# Density, volume per atom and formation energy of crystals that contain oxygen

For 12 crystals that contain oxygen, the table gives the density, volume per atom and formation energy. These are calculated values, obtained with PBEsol in Quantum ESPRESSO.

| crystal | density (g/cm³) | volume per atom (Å³) | formation energy (eV/atom) |
|---|---|---|---|
| ScAl3O6 (Cm) | 3.82 | 9.638 | −3.1243 |
| HfO2 (P4_2/mnm) | 9.40 | 12.398 | −3.5926 |
| CdSnSeO2 (P4/mmm) | 6.51 | 17.456 | −0.7408 |
| Sr2MgSO6 (Fm-3m) | 5.14 | 10.592 | −2.3065 |
| ZrTiPb2O6 (P4/mbm) | 8.33 | 12.941 | −2.4579 |
| Cu2SeSO8 (Amm2) | 4.42 | 11.469 | −0.8546 |
| CsCdP3O6 (R3) | 3.79 | 17.289 | −1.7641 |
| Al2O3 (Cmcm) | 4.16 | 8.140 | −2.8574 |
| SrSeO4 (F-43m) | 3.70 | 17.259 | −1.4428 |
| LaTiAlSnO6 (F-43m) | 6.31 | 11.282 | −2.8474 |
| BaNaZrBiO6 (F-43m) | 6.43 | 14.379 | −2.2276 |
| ZrHf2TiO8 (P-42m) | 8.11 | 10.653 | −3.4834 |

As a rule of thumb, a larger volume per atom goes with a higher formation energy in this table, with some exceptions. HfO2 and Sr2MgSO6 go against the tendency. Although the volume per atom of HfO2 is larger (12.398 Å³ versus 10.592 Å³), its formation energy is lower than that of Sr2MgSO6 (−3.5926 eV/atom versus −2.3065 eV/atom). Take Cu2SeSO8 and LaTiAlSnO6: their volumes per atom (11.469 Å³ and 11.282 Å³) are close, while their formation energies (−0.8546 eV/atom and −2.8474 eV/atom) are clearly apart. Of all the crystals in the table, CdSnSeO2 has the highest formation energy, −0.7408 eV/atom, and HfO2 the lowest, −3.5926 eV/atom. Averaged over the 3 crystals that contain selenium, the formation energy is −1.0127 eV/atom, compared with −2.7401 eV/atom for the remaining crystals.